### Calculated transverse speed of sound and mean nearest-neighbour distance of crystals of space group Cmmm

The following table collects transverse speed of sound and mean nearest-neighbour distance for 7 crystals of space group Cmmm. These are calculated values, obtained with MACE-MPA-0 using MACE.

```
crystal     transverse speed of sound (km/s)  mean nearest-neighbour distance (Å)
Ni3Ag                                  2.685                                 2.61
VGaO4                                  4.071                                 1.91
NaLiTa2Se6                             2.070                                 2.64
IrRu3O8                                3.176                                 1.98
ReW                                    2.393                                 2.69
NaLiTa2O6                              3.919                                 2.09
NaLiTa2S6                              2.732                                 2.52
```

Among the crystals in the table, VGaO4 has the highest transverse speed of sound (4.071 km/s), and NaLiTa2Se6 has the lowest transverse speed of sound (2.070 km/s). There is a tendency in the table for the transverse speed of sound to be lower where the mean nearest-neighbour distance is larger. We should not read too much into this tendency. For ReW the mean nearest-neighbour distance is 2.69 Å and for NaLiTa2Se6 it is 2.64 Å, so ReW has the larger mean nearest-neighbour distance. Its transverse speed of sound, however, is higher, at 2.393 km/s against 2.070 km/s.